Crystals that contain germanium and their calculated volume per atom and density

The table lists the volume per atom and density of 12 crystals that contain germanium, as calculated with GFN1-xTB in tblite. Mean atomic masses are obtained from the formulas alone and were not calculated.

\begin{tabular}{lrrr}
\hline
crystal & mean atomic mass (u) & volume per atom (Å³) & density (g/cm³) \\
\hline
Si2GeN4 (Pm) & 26 & 11.8 & 3.72 \\
SiGe7C8 (P3m1) & 40 & 13.2 & 4.98 \\
Ge5C (P-62m) & 63 & 19.7 & 5.26 \\
Si6Ge5C (P3m1) & 45 & 20.9 & 3.59 \\
Si2Ge3Sn2C (Amm2) & 65 & 21.6 & 5.03 \\
SiGe3 (C2/m) & 61 & 23.7 & 4.31 \\
SiGe5 (I-4m2) & 65 & 23.9 & 4.52 \\
Si3Ge5Sn2 (I-4m2) & 68 & 24.8 & 4.58 \\
SiGe2Sn (C2/m) & 73 & 25.4 & 4.76 \\
Si4Ge3Sn3 (Cm) & 69 & 25.6 & 4.45 \\
GeSn (Pmm2) & 96 & 28.3 & 5.61 \\
Si3GeSn6 (Cm) & 87 & 28.5 & 5.07 \\
\hline
\end{tabular}

The largest volume per atom in the table is found for Si3GeSn6 (28.5 Å³), the smallest for Si2GeN4 (11.8 Å³). Crystals with a larger volume per atom tend to have a higher mean atomic mass as well.

An exception is formed by Si6Ge5C and Ge5C: the volume per atom of Si6Ge5C (20.9 Å³) is larger than that of Ge5C (19.7 Å³), yet its mean atomic mass (45 u) is lower than that of Ge5C (63 u). When the 6 crystals that contain tin are taken separately, their mean volume per atom is 25.7 Å³, against 18.9 Å³ for all others.